# Crystals of four elements and their calculated volume per atom and formation energy

The table gives the volume per atom and formation energy calculated for 10 crystals of four elements. The calculations were performed with Quantum ESPRESSO at the PBEsol level. The mean atomic mass in the table is not a result of the calculations but follows directly from the chemical formula.

```
crystal	mean atomic mass (u)	volume per atom (Å³)	formation energy (eV/atom)
La2TiNiO6 (Fm-3m)	48.04	11.6	-2.86
Ca2VFeO6 (P4/mmm)	28.29	10.4	-2.49
TaNbV2S8 (Immm)	52.69	18.3	-0.90
MgZn2Se2S (Imm2)	57.51	22.4	-0.89
Tl2BiSbS4 (C2/m)	108.47	25.5	-0.39
Zn3HgTe3Se (R3m)	107.31	28.2	-0.33
AlGaBP3 (Imm2)	33.41	17.1	-0.27
CdHgTeS (P3m1)	118.16	29.7	-0.25
B3AsPN (Cm)	25.39	10.3	-0.09
TiSiSnC (Pmn2_1)	51.67	15.2	0.09
```

Among the crystals considered, CdHgTeS has the largest volume per atom, at 29.7 Å³, while the smallest volume per atom, 10.3 Å³, is obtained for B3AsPN. A tendency for the mean atomic mass to be higher in crystals whose volume per atom is larger can be seen in the table. A deviation is observed for Zn3HgTe3Se compared with Tl2BiSbS4. Its volume per atom is larger (28.2 Å³ against 25.5 Å³), but its mean atomic mass (107.31 u) is lower than that of Tl2BiSbS4 (108.47 u). When the crystals are grouped, the 4 that contain sulfur show a mean volume per atom of 24.0 Å³, while the remainder show 15.5 Å³.